Densities of states near the Fermi level of crystals that contain nitrogen

For 14 crystals that contain nitrogen, the table gives densities of states near the Fermi level as calculated with AM05 in SIESTA. The crystal structures were relaxed beforehand with another method, r2SCAN. The column of mean atomic mass follows from the formula alone.

| crystal | structure | DOS within 0.2 eV of the Fermi level (states/eV per atom) | mean atomic mass (u) |
|---|---|---|---|
| Nb3CN2 | Immm | 0.37 | 53 |
| RuWN | I-4m2 | 0.74 | 100 |
| Al2InPN2 | P3m1 | 0.07 | 38 |
| ZrHf2Ti2N5 | R3m | 0.35 | 61 |
| Hf2TiVN4 | P4mm | 0.50 | 64 |
| AlGa2InP2N2 | P2 | 0.07 | 46 |
| VRuN | I-4m2 | 0.82 | 55 |
| ZrTaCN | R-3m | 0.29 | 75 |
| ZrTi2Nb2N5 | R3m | 0.44 | 44 |
| HfWMo2N4 | C2/m | 0.35 | 76 |
| Nb2VCN2 | P3m1 | 0.55 | 46 |
| TaNb2CN2 | P-3m1 | 0.43 | 68 |
| TiNb2CN2 | P3m1 | 0.46 | 46 |
| HfMoN2 | P-6m2 | 0.44 | 76 |

Taking the 3 crystals that contain vanadium as one group, their mean density of states near the Fermi level is 0.62 states/eV per atom, against 0.36 states/eV per atom for the rest. The density of states near the Fermi level does not follow the mean atomic mass in any clear way across these crystals.